Listed here are 11 crystals of space group C2 that contain arsenic together with their band gap and formation energy. The values come from PBEsol calculations run in VASP 6.6.1. The mean atomic mass is not a result of the calculations. It follows directly from the formula.

| crystal | band gap (eV) | formation energy (eV/atom) | mean atomic mass (u) |
|---|---|---|---|
| Cd2Si2Sb3As | 0.19 | 0.0552 | 90.1 |
| Al3In2As5 | 0.95 | -0.3373 | 68.5 |
| MgCdAs2O7 | 2.23 | -1.5907 | 36.2 |
| MgHgAs2O7 | 1.55 | -1.3943 | 44.2 |
| MgZnAs2O7 | 2.40 | -1.6501 | 32.0 |
| AlGaIn4Sb2As4 | 0.00 | -0.1647 | 91.6 |
| Al3InSb2As2 | 1.05 | -0.2234 | 73.6 |
| Al2Ga2In2SbAs5 | 0.26 | -0.2501 | 76.6 |
| LuSbAs | 0.00 | -0.7752 | 123.9 |
| Ga3AsP2O12 | 3.72 | -1.9859 | 29.9 |
| TaGaAs | 0.00 | -0.3069 | 108.5 |

On the whole, the band gap and the mean atomic mass move in opposite directions: a larger band gap mostly goes with a lower mean atomic mass. One exception is Al3InSb2As2. Its band gap of 1.05 eV is larger than the 0.95 eV of Al3In2As5, but its mean atomic mass, 73.6 u, is higher than that of Al3In2As5, 68.5 u.

Taking only the 4 crystals that contain oxygen, the band gap averages 2.48 eV. The remaining crystals average 0.35 eV. In the series MgZnAs2O7 2.40 eV, MgCdAs2O7 2.23 eV, MgHgAs2O7 1.55 eV, only one element changes, moving down its group, and the band gap falls at each step. Measured band gaps are usually larger than those calculated with PBEsol. The calculations do not settle whether these crystals can all be made, and some are purely hypothetical.